Change in volume per atom and distance to the site's neighbours of point defects in crystals that contain aluminium

Here we have calculated the change in volume per atom and distance to the site's neighbours for 16 point defects in crystals that contain aluminium, using PBE as the method and Quantum ESPRESSO as the program, and collected the results in a table.

```
crystal       crystal structure                                            defect  change in volume (%)  mean distance to neighbours (Å)
Al2CS                       R3m                         P-doped, cell of 28 atoms                   0.2                             2.34
AlGaIn2N4                   I-4                        Pb-doped, cell of 32 atoms                   1.6                             2.28
ScAlN2                     P3m1                                            25% Cd                   0.5                             2.36
AlNi                       Cmmm     25% Pd, −2% biaxial strain in the (110) plane                   3.6                             2.51
AlCo                  CsCl type                                            25% Ru                   4.9                             2.51
Al2O3                       R3m   4.76% N, −2% biaxial strain in the (0001) plane                   1.4                             2.07
Al2PN                       R3m                        Pb-doped, cell of 28 atoms                   2.9                             2.32
AlCuPt2                  P4/mmm                                            25% Sn                   3.3                             2.79
AlAs                zinc blende                         C-doped, cell of 32 atoms                  -4.2                             2.01
Al4CoNi3                   Fmmm                                          12.5% Cd                   3.7                             2.58
AlOs2W                  Heusler                        Si-doped, cell of 32 atoms                  -0.1                             2.58
Al2CoNi                  P4/mmm                        Zn-doped, cell of 32 atoms                   1.2                             2.56
AlIn4As3P2                  R3m                                            25% Cd                  -0.7                             2.60
YAlO3                       R32                                           16.7% N                   2.3                             2.12
InAlSb2                   P-4m2  25% Sn, −2.25% biaxial strain in the (001) plane                   2.0                             2.75
Al2Ga2Sb2AsP                 Pm                                            25% Si                  -0.1                             2.56
```

It is worth checking whether the distance to the site's neighbours and the change in volume per atom are related, but in this table there is no clear connection between them.